## Computed defect formation energy and maximum shift of a host atom of point defects in crystals that contain strontium

The table lists the defect formation energy and maximum shift of a host atom of 10 point defects in crystals that contain strontium, all calculated with PBEsol in Quantum ESPRESSO.

| crystal | crystal structure | defect | defect formation energy (eV) | max. shift of a host atom (Å) |
|---|---|---|---|---|
| SrSiO3 | cubic perovskite | Si vacancy, cell of 39 atoms | 11.042 | 0.180 |
| Ba2SrTi3O9 | P4mm | Ba vacancy (site 2 of 2), cell of 29 atoms | 8.849 | 0.128 |
| SrO | rock salt | Sr interstitial, cell of 33 atoms | 6.370 | 0.494 |
| BaSr2O3 | P-3m1 | O vacancy (next to 6 Sr), cell of 23 atoms | 6.297 | 0.092 |
| BaSrTi2O6 | P4mm | O vacancy (site 2 of 4), cell of 29 atoms | 5.287 | 0.174 |
| SrTiO3 | cubic perovskite | Ti-on-Sr antisite, cell of 40 atoms | 5.040 | 0.055 |
| SrMn2P2 | P-3m1 | P vacancy, cell of 29 atoms | 4.185 | 0.051 |
| Ba3SrSi8 | R32 | Ba interstitial, cell of 25 atoms | 3.520 | 1.455 |
| SrTiSeO2 | P4mm | Ti-on-Sr antisite, cell of 30 atoms | 1.435 | 0.189 |
| SrPd2 | cubic Laves | N interstitial, cell of 25 atoms | 1.332 | 0.333 |

- The highest defect formation energy belongs to the Si vacancy in SrSiO3 (11.042 eV) and the lowest to the N interstitial in SrPd2 (1.332 eV).
- The defect formation energy and the maximum shift of a host atom show no evident connection here.
- The 7 crystals that contain oxygen have a mean defect formation energy of 6.331 eV, the remainder one of 3.012 eV.

Each defect is neutral, and its energy is referred to the pure elements as the source or sink of atoms.